This table collects calculated density and lattice parameter a for 7 crystals of space group I-4m2 that contain antimony. The method throughout is optB88-vdW, and the program is CP2K. The mean atomic mass listed here follows from the formula alone and is not an output of the calculations.

| crystal | density (g/cm³) | mean atomic mass (u) | a (Å) |
|---|---|---|---|
| AlIn2Sb2As | 4.9 | 95.8 | 4.499 |
| GeSb2Se4 | 5.4 | 90.3 | 5.819 |
| GeSb2Te4 | 5.8 | 118.1 | 6.200 |
| SnBiSbS4 | 5.1 | 82.5 | 5.735 |
| GeSb2S4 | 4.3 | 63.5 | 5.575 |
| AlGa4Sb5 | 5.0 | 91.5 | 4.428 |
| AlIn2Sb2P | 4.7 | 88.5 | 4.443 |

The lattice parameter a ranges from 4.428 Å for AlGa4Sb5 to 6.200 Å for GeSb2Te4. The density and the lattice parameter a tend to go together here. Where the density is higher, the lattice parameter a is mostly larger as well.

Compare AlGa4Sb5 with GeSb2S4: the density of AlGa4Sb5 is higher (5.0 g/cm³ against 4.3 g/cm³), while its lattice parameter a is smaller (4.428 Å against 5.575 Å). This runs against the tendency. For the 3 crystals that contain aluminium, the mean lattice parameter a comes to 4.457 Å. The remaining crystals give a mean of 5.832 Å. Calculations of this kind do not show whether all of these crystals can be made. Some of them exist only on paper.